Below are the volume per atom, band gap, Poisson's ratio and maximum atomic spin moment of 6 crystals that contain manganese. None of these values is measured: each was calculated with r2SCAN+rVV10, using the unnamed code.

```
crystal    structure  volume per atom (Å³)  band gap (eV)  Poisson's ratio  max. spin moment of an atom (μB)
MnI2            C2/m                  33.4            2.3            0.265                              4.54
MnGa2S4        P-3m1                  20.6            0.4            0.265                              4.42
MnSnSe4         C2/m                  23.8            0.0            0.277                              3.44
MnNiO3           R-3                   9.2            1.8            0.279                              2.41
VMnSn2Se8        P-1                  23.5            0.0            0.302                              3.50
La2MnCdO6        R-3                  12.8            2.6            0.376                              2.63
```

Crystals with a higher Poisson's ratio tend to have a smaller maximum atomic spin moment, although the trend is not perfect. Compare VMnSn2Se8 with MnSnSe4: VMnSn2Se8 has the higher Poisson's ratio (0.302 against 0.277) but the larger maximum atomic spin moment (3.50 μB against 3.44 μB). With a Poisson's ratio of 0.277, MnSnSe4 is very close to MnNiO3 (0.279), but the maximum atomic spin moment differs markedly between the two (3.44 μB against 2.41 μB).